I run r2SCAN+D3(BJ) calculations in VASP 6.6.1 for 14 point defects in crystals that contain sulfur, and the table shows the resulting distance to the site's neighbours, change in volume per atom and maximum gap near the Fermi level.

| crystal | crystal structure | defect | mean distance to neighbours (Å) | change in volume (%) | max. gap near the Fermi level (eV) |
|---|---|---|---|---|---|
| SiS2 | P2_1/c | 25% In | 2.488 | 3.03 | 2.392 |
| Sn4Se7S | Pm | I-doped, cell of 24 atoms | 3.047 | 3.16 | 0.886 |
| WSeS | Pm | 25% Cl | 2.552 | 0.59 | 0.360 |
| W2SeS3 | Pmm2 | Re-doped, cell of 24 atoms | 2.397 | 0.00 | 0.606 |
| GaInS2 | P6_3mc | 12.5% Pb | 2.742 | 2.91 | 0.488 |
| HfS2 | CdI2 type | P-doped, cell of 27 atoms | 2.552 | -1.46 | 0.979 |
| HgS | P3_221 | 8.33% Cd | 2.493 | -1.55 | 1.523 |
| W2Te2SeS | P3m1 | As-doped, cell of 24 atoms | 2.549 | 0.03 | 0.325 |
| GaS | R-3m | 7.14% C | 2.012 | -2.58 | 1.052 |
| ZrHfSeS3 | P3m1 | Te-doped, cell of 24 atoms | 2.874 | 3.31 | 0.451 |
| Ga4Se3S | P3m1 | 4.17% Hg | 2.613 | -0.09 | 1.041 |
| W3MoSe6S2 | P3m1 | 16.7% Br | 2.652 | 0.84 | 0.543 |
| ZrHfS4 | P-3m1 | Se-doped, cell of 24 atoms | 2.661 | 0.95 | 1.150 |
| MoS2 | R3m | In-doped, cell of 36 atoms | 2.578 | 2.16 | 0.694 |

As a rule, though not a strict one, a crystal with a larger change in volume per atom also has a larger distance to the site's neighbours. SiS2 with 25% In and Ga4Se3S with 4.17% Hg go against this: SiS2 with 25% In has the larger change in volume per atom (3.03 % against -0.09 %), yet its distance to the site's neighbours is smaller, 2.488 Å against 2.613 Å. Of all the crystals here, Te-doped ZrHfSeS3 comes out with the largest change in volume per atom (3.31 %), while GaS with 7.14% C has the smallest (-2.58 %).